Point defects in crystals that contain oxygen: calculated change in volume per atom, distance to the site's neighbours and maximum gap near the Fermi level

For 17 point defects in crystals that contain oxygen, the table shows the change in volume per atom, distance to the site's neighbours and maximum gap near the Fermi level. These were obtained from PBEsol calculations in VASP 6.6.1.

\begin{tabular}{lrrrrr}
\hline
crystal & crystal structure & defect & change in volume (\%) & mean distance to neighbours (Å) & max. gap near the Fermi level (eV) \\
\hline
LiO & P-62m & Cl-doped, cell of 36 atoms & 21.21 & 2.3142 & 2.0 \\
Ga2O3 & C2/m & 25\% Sn & 10.22 & 2.0377 & 0.6 \\
LiAlO2 & P4\_12\_12 & 25\% Cd & 10.00 & 2.3356 & 2.7 \\
BaSrTi2O6 & R3m & 25\% Bi & 7.51 & 2.2002 & 1.2 \\
ScZnAlO4 & R3m & Sn-doped, cell of 28 atoms & 4.63 & 2.0839 & 2.0 \\
Si2SnO6 & C2 & Cl-doped, cell of 36 atoms & 2.33 & 2.2486 & 2.5 \\
ZnBe3O4 & I-42m & Li-doped, +0.5\% biaxial strain in the (001) plane, cell of 40 atoms & 1.95 & 1.8620 & 4.1 \\
HfO2 & P4\_2/mnm & C-doped, cell of 24 atoms & 1.64 & 2.2014 & 1.3 \\
CaAgPO4 & Cmcm & Mg-doped, cell of 28 atoms & 1.21 & 2.0263 & 1.6 \\
AlGaO3 & R32 & 12.5\% Ge & 1.18 & 2.0716 & 3.0 \\
YAlO3 & Imma & La-doped, cell of 40 atoms & 0.99 & 2.4180 & 4.3 \\
Mg3GaInO6 & R3m & N-doped, cell of 33 atoms & 0.90 & 2.0331 & 1.8 \\
BaZrB2O6 & R-3 & In-doped, cell of 40 atoms & 0.86 & 2.1450 & 4.2 \\
CsClO3 & P2\_1/m & 12.5\% Se & 0.45 & 1.6771 & 4.6 \\
ZrO2 & rutile & 6.25\% F, +1\% biaxial strain in the (001) plane & 0.37 & 2.2701 & 3.7 \\
LiV2O5 & Pnma & Mo-doped, cell of 32 atoms & 0.17 & 1.7841 & 1.8 \\
Cu5Ag3O4 & Pm & 12.5\% N & -0.41 & 1.7783 & 0.2 \\
\hline
\end{tabular}

The data give no clear trend between the distance to the site's neighbours and the maximum gap near the Fermi level. The maximum gap near the Fermi level of CsClO3 with 12.5% Se is 4.6 eV, the largest in the table. The maximum gap near the Fermi level of Cu5Ag3O4 with 12.5% N is 0.2 eV, the smallest.